Lattice parameter a, density of states near the Fermi level and density of crystals of space group Pmm2

Calculations with TM in VASP give the lattice parameter a, density of states near the Fermi level and density of the 8 crystals of space group Pmm2 shown in the table. The mean atomic mass column is derived from the formula of each crystal, not calculated.

| crystal | a (Å) | DOS within 0.2 eV of the Fermi level (states/eV per atom) | mean atomic mass (u) | density (g/cm³) |
|---|---|---|---|---|
| Ta2NbVN4 | 2.903 | 0.066 | 70.22 | 11.3 |
| Ta2WMoP4 | 3.249 | 0.381 | 95.70 | 10.7 |
| TiNbN2 | 2.788 | 0.625 | 42.20 | 6.8 |
| Ta2WMoC4 | 2.850 | 0.542 | 86.22 | 13.2 |
| NbVN2 | 2.772 | 0.115 | 42.97 | 7.3 |
| TaNbN2 | 2.884 | 0.047 | 75.47 | 11.6 |
| HfNbN2 | 2.880 | 0.551 | 74.85 | 11.0 |
| HfTa2NbN4 | 2.965 | 0.424 | 86.17 | 13.0 |

Reading down the lattice parameter a column, the largest value is that of Ta2WMoP4, 3.249 Å, and the smallest value is that of NbVN2, 2.772 Å. In general, the larger the lattice parameter a, the higher the mean atomic mass, although the trend is not strict. Compare Ta2NbVN4 and Ta2WMoC4: the lattice parameter a is 2.903 Å for Ta2NbVN4 and 2.850 Å for Ta2WMoC4, so Ta2NbVN4 has the larger lattice parameter a. Its mean atomic mass, however, is lower: 70.22 u against 86.22 u.